# Calculated band gap and effective electron mass for crystals that contain strontium

This table holds band gap and effective electron mass for 6 crystals that contain strontium. The values come from LDA+U calculations in SIESTA 5.4.2. Crystal structures come from a prior relaxation with PBEsol.

| crystal | structure | band gap (eV) | electron mass (mₑ) |
|---|---|---|---|
| BaSr2Hf3O9 | P-3m1 | 3.51 | 0.452 |
| BaSr2Zr3O9 | P-3m1 | 3.12 | 0.472 |
| Sr2HfTiO6 | I4/m | 2.98 | 0.747 |
| BaSrZrTiO6 | Pmm2 | 2.68 | 0.617 |
| BaSr2Ti3O9 | P-3m1 | 2.19 | 0.603 |
| Sr3VMnO8 | R3m | 1.69 | 1.700 |

The band gap is largest for BaSr2Hf3O9 (3.51 eV) and smallest for Sr3VMnO8 (1.69 eV). As a rule, a larger effective electron mass goes with a smaller band gap in this table.

One exception: Sr2HfTiO6 has a larger effective electron mass than BaSr2Ti3O9 (0.747 mₑ against 0.603 mₑ), while its band gap is larger (2.98 eV against 2.19 eV). Moving one element down its group gives BaSr2Ti3O9 2.19 eV, BaSr2Zr3O9 3.12 eV, BaSr2Hf3O9 3.51 eV. The band gap rises throughout.